For 11 crystals that contain tin, we calculated minimum direct gaps with HSE06, using the unnamed plane-wave code. The results are given in the following table. The geometries were taken from an earlier relaxation with LDA. The mean atomic mass requires no calculation of the crystal. It is obtained from the formula alone.

| crystal | mean atomic mass (u) | minimum direct gap (eV) |
|---|---|---|
| TiSnSO2 (Pmm2) | 46.1 | 0.4 |
| SrTiSnPbO6 (Pmm2) | 55.7 | 4.2 |
| MgSnO3 (R-3) | 38.2 | 4.9 |
| Si11Sn (R3) | 35.6 | 1.5 |
| SnO2 (P4_2/nmc) | 50.2 | 2.9 |
| MgZn3Sn2Se6 (P31m) | 77.6 | 1.3 |
| SrCaTi4Sn2O12 (I4/mmm) | 37.4 | 2.6 |
| Ti3SnC4 (P-43m) | 38.8 | 2.3 |
| SrCaTiSnO6 (Pmm2) | 39.0 | 5.4 |
| SnSiO4 (P-6m2) | 35.1 | 4.9 |
| BaSrTiSnO6 (Pmm2) | 48.8 | 5.0 |

The largest minimum direct gap in the table belongs to SrCaTiSnO6, at 5.4 eV, and the smallest to TiSnSO2, at 0.4 eV. In this table, the mean atomic mass and the minimum direct gap show no clear relation to each other.

If the table is split into the 8 crystals that contain oxygen and the remainder, the mean minimum direct gap is 3.8 eV in the first group and 1.7 eV in the second. A similar mean atomic mass does not imply a similar minimum direct gap here. For Si11Sn the mean atomic mass is 35.6 u and the minimum direct gap 1.5 eV, for SnSiO4 the mean atomic mass is 35.1 u and the minimum direct gap 4.9 eV. It should be kept in mind that these calculations do not establish whether each crystal can actually be made. Some are known only as computed structures.